Here we consider 8 crystals of space group I-4 and report their band gaps, which were calculated at the HSE06@PBE level with GPAW. The geometries were taken from an earlier relaxation with r2SCAN. Note that the mean atomic mass is determined by the composition, not by the calculations.

| crystal | mean atomic mass (u) | band gap (eV) |
|---|---|---|
| MgHg4S5 | 98.7 | 1.11 |
| BeCdSn2P4 | 60.3 | 1.53 |
| ZrSnSe4 | 87.6 | 1.89 |
| MgZn4S5 | 44.6 | 3.53 |
| WMoPb2O8 | 68.5 | 4.18 |
| ZnAlGaO4 | 32.3 | 4.50 |
| KLaZrSnO6 | 48.4 | 5.97 |
| BaCaGe2H4O8 | 28.4 | 6.05 |

Of all entries, BaCaGe2H4O8 shows the largest band gap and MgHg4S5 the smallest. Crystals with a higher mean atomic mass tend to have a smaller band gap. Among the departures from this tendency is ZrSnSe4. Its mean atomic mass of 87.6 u exceeds the 60.3 u of BeCdSn2P4, whereas its band gap (1.89 eV) is larger than the 1.53 eV found for BeCdSn2P4.